# Calculated ionisation energy, band gap and mean nearest-neighbour distance of single layers

Calculations with r2SCAN in the unnamed code gave the ionisation energy, band gap and mean nearest-neighbour distance of 16 single layers. The table shows the results.

| crystal | ionisation energy (eV) | band gap (eV) | mean nearest-neighbour distance (Å) |
|---|---|---|---|
| PtS2 | 6.660 | 2.058 | 2.39 |
| NbReS4 | 5.889 | 1.256 | 2.40 |
| WS2 | 5.916 | 1.894 | 2.41 |
| Ga3Te2S | 5.513 | 2.022 | 2.47 |
| HfSe3 | 5.588 | 0.812 | 2.53 |
| WSe2 | 5.328 | 1.645 | 2.53 |
| Hf3SeS5 | 6.443 | 1.443 | 2.56 |
| W3Te2Se4 | 5.075 | 1.444 | 2.58 |
| LuYCl6 | 8.706 | 5.673 | 2.60 |
| In4Te2SeS | 5.914 | 1.745 | 2.66 |
| HfTiSi2Te8 | 4.902 | 0.829 | 2.67 |
| WTe2 | 4.852 | 1.113 | 2.73 |
| CdBr2 | 7.633 | 3.971 | 2.79 |
| CdI2 | 6.632 | 3.199 | 2.82 |
| Cd2PbBr6 | 7.241 | 3.838 | 2.83 |
| Y2Sb4Te9 | 5.411 | 1.221 | 3.00 |

The band gap and the ionisation energy tend to rise together. A larger band gap usually goes with a higher ionisation energy. An exception is Ga3Te2S. Its band gap of 2.022 eV is larger than the 1.443 eV of Hf3SeS5. Its ionisation energy of 5.513 eV is lower than the 6.443 eV of Hf3SeS5. In this table, the ionisation energy of LuYCl6 is the highest, at 8.706 eV. That of WTe2 is the lowest, at 4.852 eV.